Using SIESTA 5.4.2 at the WC level, we have calculated the band gaps of 10 crystals that contain lead, and the table below sets them side by side. The crystal structures used here had been relaxed beforehand with r2SCAN. Only the mean atomic mass stands apart from the calculated values, because it is determined by the formula.

```
crystal     structure  band gap (eV)  mean atomic mass (u)
Hg3Pb3Te5S       Pmmm          0.000                   158
GeSn2Pb3         P3m1          0.000                   155
SnPb2Te2Se      P-3m1          0.363                   145
Cd2Pb3Se5        C2/m          0.481                   124
TlPbCl3          Pnma          2.789                   104
Zn4PbSe2S3       I4mm          0.000                    72
In2PbO4          Ama2          2.433                    72
ZrTiPb2O6       Fm-3m          2.322                    65
CuPbAsO4          P-1          1.987                    59
CaZr2PbO6       I-42m          3.231                    53
```

The table suggests that the band gap generally runs against the mean atomic mass: crystals whose mean atomic mass is higher mostly have a band gap that is smaller. TlPbCl3 is one case that doesn't fit. Its mean atomic mass of 104 u is higher than the 59 u of CuPbAsO4. Its band gap of 2.789 eV is larger than the 1.987 eV of CuPbAsO4. The 4 crystals that contain oxygen have a mean band gap of 2.493 eV, while the remaining ones average 0.606 eV.